Calculated work function and density of states near the Fermi level for 7 films that contain tantalum. Method: PBE. Code: CP2K 2026.2. Relaxation was done separately, with PBEsol.

```
crystal       crystal structure                    film  work function (eV)  DOS within 0.2 eV of the Fermi level (states/eV per atom)
Ta2WMo2(010)               Fmmm                   6.8 Å                4.93                                                        1.0
TaRe2(110)               I4/mmm                   8.9 Å                4.89                                                        0.8
TaGe2(0001)              P6_222                  13.5 Å                4.50                                                        0.6
TiTaSi4(110)                  –  8 Å, Si at the surface                4.33                                                        0.5
TaSiGe(001)                  C2                   6.7 Å                4.26                                                        0.8
Ta2N(10-10)               P-31m                  18.2 Å                4.06                                                        0.5
Ta2CS(11-20)               R-3m                  14.6 Å                4.04                                                        0.4
```

The density of states near the Fermi level of Ta2WMo2(010) is the highest here, 1.0 states/eV per atom. That of Ta2CS(11-20) is the lowest, 0.4 states/eV per atom. Sorting by density of states near the Fermi level roughly sorts by work function too. A higher density of states near the Fermi level mostly goes with a larger work function. Not all pairs follow. For TaSiGe(001), density of states near the Fermi level is 0.8 states/eV per atom and work function is 4.26 eV. For TaGe2(0001), density of states near the Fermi level is 0.6 states/eV per atom and work function is 4.50 eV. So the higher density of states near the Fermi level comes with the smaller work function here.